Calculated with PBE in GPAW: ionisation energy, band gap and electron affinity of 12 films with (001) faces that contain germanium. All crystals were relaxed with PBEsol first.

| crystal | crystal structure | film | ionisation energy (eV) | band gap (eV) | electron affinity (eV) |
|---|---|---|---|---|---|
| GeSnO4(001) | P-42_1m | 6.1 Å | 7.8 | 1.41 | 6.44 |
| GeO2(001) | P4_12_12 | 9.0 Å | 8.1 | 2.25 | 5.81 |
| SiGeO4(001) | P2_1 | 21.1 Å | 8.1 | 2.92 | 5.15 |
| TiGe2O6(001) | C2 | 17.3 Å | 8.3 | 3.64 | 4.66 |
| MgGeO3(001) | C2/c | 7.6 Å | 6.6 | 1.97 | 4.59 |
| Zr3Ge2O10(001) | – | 8 Å, Ge at the surface | 7.0 | 2.52 | 4.47 |
| GeSn(001) | Pmma | 6.2 Å, H-capped | 4.9 | 0.70 | 4.21 |
| HfGeO4(001) | I4_1/a | 10.4 Å | 7.5 | 3.83 | 3.71 |
| GeTe(001) | rock salt | 4.3 Å | 4.2 | 0.51 | 3.69 |
| ZrGeO4(001) | I4_1/a | 10.5 Å | 7.5 | 3.91 | 3.57 |
| SiGeSn(001) | C2/m | 5.3 Å, H-capped | 4.8 | 1.38 | 3.43 |
| Si3Ge(001) | P2/m | 6.7 Å, H-capped | 4.5 | 1.14 | 3.37 |

Sorting by electron affinity brings out a trend. A larger electron affinity generally means a higher ionisation energy. GeSnO4(001) and TiGe2O6(001) go against this. GeSnO4(001) has the larger electron affinity (6.44 eV against 4.66 eV), yet its ionisation energy is lower: 7.8 eV against 8.3 eV. 8.3 eV for TiGe2O6(001) is the highest ionisation energy listed. The lowest is 4.2 eV, for GeTe(001).